Calculated distance to the site's neighbours, change in volume per atom and maximum gap near the Fermi level for a set of antimony-doped crystals

Here are the calculated distance to the site's neighbours, change in volume per atom and maximum gap near the Fermi level for 6 antimony-doped crystals, obtained with rev-vdW-DF2 in CP2K 2026.2.

| crystal | crystal structure | defect | mean distance to neighbours (Å) | change in volume (%) | max. gap near the Fermi level (eV) |
|---|---|---|---|---|---|
| SiC | P6_3mc | Sb-doped, cell of 32 atoms | 2.0890 | 3.3 | 2.056 |
| HfSn3O8 | C222 | Sb-doped, cell of 48 atoms | 2.1212 | 0.9 | 1.633 |
| Si7Ge3 | R3m | Sb-doped, cell of 30 atoms | 2.6215 | 1.5 | 0.433 |
| Pb3TeSeS | P3m1 | Sb-doped, cell of 24 atoms | 3.1922 | -1.0 | 0.249 |
| HfSeS | P-3m1 | Sb-doped, cell of 24 atoms | 2.7625 | 2.1 | 0.225 |
| SiGe | Pmma | Sb-doped, cell of 32 atoms | 2.6494 | 2.1 | 0.219 |

The distance to the site's neighbours is largest for Sb-doped Pb3TeSeS (3.1922 Å) and smallest for Sb-doped SiC (2.0890 Å). There is a tendency for the distance to the site's neighbours to be smaller in crystals whose maximum gap near the Fermi level is larger. An exception is Sb-doped Pb3TeSeS: its maximum gap near the Fermi level is larger than that of Sb-doped SiGe (0.249 eV against 0.219 eV), yet its distance to the site's neighbours is larger (3.1922 Å against 2.6494 Å).